### Calculated maximum zone-centre phonon frequency without LO shift, formation energy and net spin moment per atom of crystals that contain cerium

The table below gives the maximum zone-centre phonon frequency without LO shift, formation energy and net spin moment per atom of 7 crystals that contain cerium, which I calculated with PBEsol in VASP.

```json
[
  {"crystal": "LaCeO3", "structure": "P3m1", "max. phonon at Γ, no LO shift (cm⁻¹)": 412.19, "formation energy (eV/atom)": -3.4156, "net moment per atom (μB)": 0.20},
  {"crystal": "Ba2CeRuO6", "structure": "Fm-3m", "max. phonon at Γ, no LO shift (cm⁻¹)": 716.00, "formation energy (eV/atom)": -2.5880, "net moment per atom (μB)": 0.20},
  {"crystal": "RbCeSeO", "structure": "Pmm2", "max. phonon at Γ, no LO shift (cm⁻¹)": 329.87, "formation energy (eV/atom)": -1.8384, "net moment per atom (μB)": 0.25},
  {"crystal": "CaCeSbO", "structure": "P4/nmm", "max. phonon at Γ, no LO shift (cm⁻¹)": 330.08, "formation energy (eV/atom)": -1.7922, "net moment per atom (μB)": 0.25},
  {"crystal": "CeTe", "structure": "rock salt", "max. phonon at Γ, no LO shift (cm⁻¹)": 167.44, "formation energy (eV/atom)": -1.3051, "net moment per atom (μB)": 0.44},
  {"crystal": "CeRu2Si2", "structure": "I4/mmm", "max. phonon at Γ, no LO shift (cm⁻¹)": 395.77, "formation energy (eV/atom)": -0.8693, "net moment per atom (μB)": 0.05},
  {"crystal": "CePt", "structure": "CsCl type", "max. phonon at Γ, no LO shift (cm⁻¹)": 100.55, "formation energy (eV/atom)": -0.8406, "net moment per atom (μB)": 0.38}
]
```

On the whole, the net spin moment per atom falls as the maximum zone-centre phonon frequency without LO shift rises, though not for every pair. Ba2CeRuO6 and CeRu2Si2 go against this: Ba2CeRuO6 has the higher maximum zone-centre phonon frequency without LO shift of the two (716.00 cm⁻¹ against 395.77 cm⁻¹), yet its net spin moment per atom is larger (0.20 μB against 0.05 μB). I find the largest value of net spin moment per atom for CeTe, 0.44 μB, and the smallest for CeRu2Si2, 0.05 μB.

I cannot tell from these calculations whether every crystal listed can be made, and some are known only on paper.